## Calculated work function and maximum atomic spin moment of sheets that contain hafnium

For 6 sheets that contain hafnium, the work function and maximum atomic spin moment were calculated with PBE+D3(BJ), using VASP. The values are given in the table below.

```
crystal           form  work function (eV)  max. spin moment of an atom (μB)
Hf2VS6        2 layers                 5.9                              1.01
HfVS4         4 layers                 5.8                              1.04
HfVSe4    single layer                 5.3                              1.24
HfVTe4    single layer                 4.8                              1.50
HfTaVSe6      2 layers                 5.1                              1.52
ZrHfVTe6  single layer                 4.9                              1.55
```

For most entries, a larger work function is accompanied by a smaller maximum atomic spin moment. An exception is found in HfTaVSe6 and HfVTe4: HfTaVSe6 has the larger work function of the two (5.1 eV against 4.8 eV), yet its maximum atomic spin moment is larger than that of HfVTe4 (1.52 μB against 1.50 μB). Hf2VS6 is found to have the largest work function in the table (5.9 eV), while HfVTe4 has the smallest (4.8 eV).